Below are 10 tellurium vacancies, each with its outward shift of the neighbours and gap between filled and empty levels as calculated with LDA in CP2K.

```json
[
  {"crystal": "Cd4Te3Se", "crystal structure": "R3m", "defect": "Te vacancy, −3% biaxial strain in the (111) plane, cell of 31 atoms", "mean outward shift of neighbours (Å)": -0.43, "gap between filled and empty levels (eV)": 1.06},
  {"crystal": "ZnCdTe2", "crystal structure": "P3m1", "defect": "Te vacancy (next to 1 Cd and 3 Zn), cell of 35 atoms", "mean outward shift of neighbours (Å)": -0.23, "gap between filled and empty levels (eV)": 0.71},
  {"crystal": "BiSbTe2S", "crystal structure": "Cm", "defect": "Te vacancy (site 1 of 4), cell of 29 atoms", "mean outward shift of neighbours (Å)": -0.22, "gap between filled and empty levels (eV)": 0.40},
  {"crystal": "BiSb3Te4Se2", "crystal structure": "Cm", "defect": "Te vacancy (site 1 of 4), cell of 29 atoms", "mean outward shift of neighbours (Å)": -0.15, "gap between filled and empty levels (eV)": 0.21},
  {"crystal": "PbTe", "crystal structure": "rock salt", "defect": "Te vacancy, cell of 31 atoms", "mean outward shift of neighbours (Å)": -0.13, "gap between filled and empty levels (eV)": 0.05},
  {"crystal": "GeBi3SbTe7", "crystal structure": "P3m1", "defect": "Te vacancy (site 3 of 7), cell of 35 atoms", "mean outward shift of neighbours (Å)": -0.12, "gap between filled and empty levels (eV)": 0.20},
  {"crystal": "MoTe2", "crystal structure": "P6_3/mmc", "defect": "Te vacancy, −2% biaxial strain in the (0001) plane, cell of 23 atoms", "mean outward shift of neighbours (Å)": -0.10, "gap between filled and empty levels (eV)": 0.21},
  {"crystal": "GeBiSbTe4", "crystal structure": "R3m", "defect": "Te vacancy (next to 3 Ge and 3 Sb), cell of 27 atoms", "mean outward shift of neighbours (Å)": -0.06, "gap between filled and empty levels (eV)": 0.11},
  {"crystal": "GeSb2Te2Se2", "crystal structure": "R3m", "defect": "Te vacancy (next to 3 Ge and 3 Sb), cell of 27 atoms", "mean outward shift of neighbours (Å)": -0.06, "gap between filled and empty levels (eV)": 0.10},
  {"crystal": "Ge2TeS", "crystal structure": "Pm", "defect": "Te vacancy, +0.8% biaxial strain in the (001) plane, cell of 31 atoms", "mean outward shift of neighbours (Å)": -0.06, "gap between filled and empty levels (eV)": 0.25}
]
```

Of all entries, the Te vacancy in Cd4Te3Se reaches the largest gap between filled and empty levels (1.06 eV), while the Te vacancy in PbTe shows the smallest (0.05 eV). Where the outward shift of the neighbours is larger, the gap between filled and empty levels is mostly smaller. Counter to this tendency, the gap between filled and empty levels of the Te vacancy in Ge2TeS (0.25 eV) is larger than that of the Te vacancy in PbTe (0.05 eV), even though the outward shift of the neighbours of the Te vacancy in Ge2TeS is larger (-0.06 Å vs -0.13 Å). Among the 4 crystals that contain germanium, the mean gap between filled and empty levels is 0.17 eV, against 0.44 eV for all other entries.